## Computed surface energy and mean nearest-neighbour distance for films with (100) faces that contain nitrogen

We collect here the surface energy and mean nearest-neighbour distance of 15 films with (100) faces that contain nitrogen. PET-OMat-S calculations in UPET provide every value.

| crystal | crystal structure | film | surface energy (J/m²) | mean nearest-neighbour distance (Å) |
|---|---|---|---|---|
| Ti2Mo2CN(100) | Imm2 | 8.4 Å | 1.90 | 2.03 |
| YSc4N5(100) | C2/m | 9.3 Å | 2.66 | 2.11 |
| Sc3In2N5(100) | C2/m | 18.7 Å | 2.08 | 2.22 |
| GaIn2N3(100) | Cmc2_1 | 5.2 Å | 1.43 | 2.02 |
| TaNbN(100) | P4/nmm | 6.3 Å | 2.12 | 2.11 |
| ZrTiN2(100) | Pmmn | 9.3 Å | 2.09 | 2.09 |
| ScIn2N3(100) | Cmc2_1 | 10.7 Å | 1.34 | 2.11 |
| Sc3AlN4(100) | I4/mmm | 6.6 Å | 1.08 | 2.12 |
| Ti5VN6(100) | C2/m | 12.6 Å | 0.97 | 2.06 |
| InAlN2(100) | Pna2_1 | 5.7 Å | 1.46 | 1.88 |
| TaWN2(100) | Imm2 | 5.8 Å | 2.11 | 2.09 |
| HfTiN(100) | Pmn2_1 | 6.2 Å | 2.25 | 2.04 |
| Zr5HfN6(100) | C2/m | 20.7 Å | 1.23 | 2.26 |
| MgGeN2(100) | Pna2_1 | 13.9 Å | 1.60 | 1.89 |
| TaRuN(100) | P4/nmm | 4.5 Å | 2.54 | 2.04 |

We find no clear connection between the mean nearest-neighbour distance and the surface energy among these crystals. For YSc4N5(100) the mean nearest-neighbour distance is 2.11 Å and for Sc3AlN4(100) it is 2.12 Å, almost the same, but the surface energy reaches 2.66 J/m² and 1.08 J/m² respectively. Zr5HfN6(100) has the largest mean nearest-neighbour distance in the table, 2.26 Å, and InAlN2(100) the smallest, 1.88 Å.